## Crystals that contain tungsten: band gap and effective hole mass

This table holds calculated band gap and effective hole mass for 8 crystals that contain tungsten. The method is PBE, and the program is SIESTA. Structural relaxation used a different method, PBE+D3(BJ). Mean atomic mass comes from the formula, not from the calculations.

```
crystal            band gap (eV)  mean atomic mass (u)  hole mass (mₑ)
W3MoS8 (Imm2)                0.9                  75.3            0.64
W3MoSe8 (Pmm2)               0.9                 106.6            0.83
WMoSe2S2 (P-6m2)             0.8                  83.6            0.74
W2MoSe2S4 (Cm)               0.8                  83.3            0.70
W2Mo2SeS7 (Cm)               0.8                  71.9            0.69
WMoSe2S2 (Pm)                0.8                  83.6            0.75
WMo3S8 (P-6m2)               0.8                  60.7            0.69
WMoTe2Se2 (P-6m2)            0.7                 115.5            0.77
```

The effective hole mass is largest for W3MoSe8, at 0.83 mₑ, and smallest for W3MoS8, at 0.64 mₑ. The mean atomic mass is mostly higher where the effective hole mass is larger. Against this tendency, the effective hole mass of WMo3S8 exceeds that of W3MoS8 (0.69 mₑ against 0.64 mₑ), while its mean atomic mass is lower: 60.7 u against 75.3 u.